**Minimum direct gaps of crystals that contain yttrium**

The table below lists the minimum direct gaps of 7 crystals that contain yttrium, calculated with r2SCAN in VASP. Each crystal structure was first relaxed with PBE, and the calculations were then performed on the relaxed structures. No calculation was needed for the mean atomic mass, which is obtained from the formula.

```
crystal            mean atomic mass (u)  minimum direct gap (eV)
YNbS2O2 (P-4m2)                    46.3                     0.40
YBiO4 (I4_1/amd)                   60.3                     1.24
YAl2InN4 (Cmmm)                    39.2                     1.83
CsYHf2O6 (P4/mmm)                  67.5                     3.78
Ba2YTaO6 (Fm-3m)                   64.1                     3.92
LaYTa2O8 (C2)                      59.8                     4.65
Y2O3 (P-3m1)                       45.2                     5.11
```

The minimum direct gap ranges from 0.40 eV for YNbS2O2 to 5.11 eV for Y2O3. No clear trend links the mean atomic mass to the minimum direct gap in these results. Compare YBiO4 and LaYTa2O8. Their mean atomic masses are close, 60.3 u and 59.8 u, yet their minimum direct gaps are not: 1.24 eV for YBiO4 against 4.65 eV for LaYTa2O8.